Crystals of space group R3m: volume per atom, density and band gap

We calculated the volume per atom, density and band gap of 11 crystals of space group R3m with SCAN, using VASP 6.6.1. The values are collected below.

```
crystal    volume per atom (Å³)  density (g/cm³)  band gap (eV)
AlGaO3                     9.47             5.07            3.8
TiMoCN                     9.98             7.06            0.0
ScAlO3                    10.34             3.85            4.6
GaAlP2                    20.30             3.24            1.8
Al3GaInP5                 21.35             3.27            1.4
Si3Ge3Sn2                 24.60             4.55            0.0
Al2SbAs                   26.00             4.00            0.8
SiPbAs2                   27.11             5.90            0.0
BiSb                      32.46             8.46            0.0
SiPbSb2                   32.97             6.03            0.0
SiPbBi2                   35.62             7.61            0.0
```

The highest density in the table belongs to BiSb (8.46 g/cm³), the lowest to GaAlP2 (3.24 g/cm³). Sorting by band gap roughly reverses the order by density: a larger band gap mostly goes with a lower density.

AlGaO3 and Al3GaInP5 break the pattern. AlGaO3 has the larger band gap, 3.8 eV to 1.4 eV, but its density is higher, 5.07 g/cm³ to 3.27 g/cm³. A further case is ScAlO3 against GaAlP2: band gap of 4.6 eV for ScAlO3 and 1.8 eV for GaAlP2, so ScAlO3 has the larger band gap, whereas the density of ScAlO3 is higher (3.85 g/cm³ against 3.24 g/cm³). Replacing the element by the next one down its group raises the density every time: SiPbAs2 5.90 g/cm³, SiPbSb2 6.03 g/cm³, SiPbBi2 7.61 g/cm³.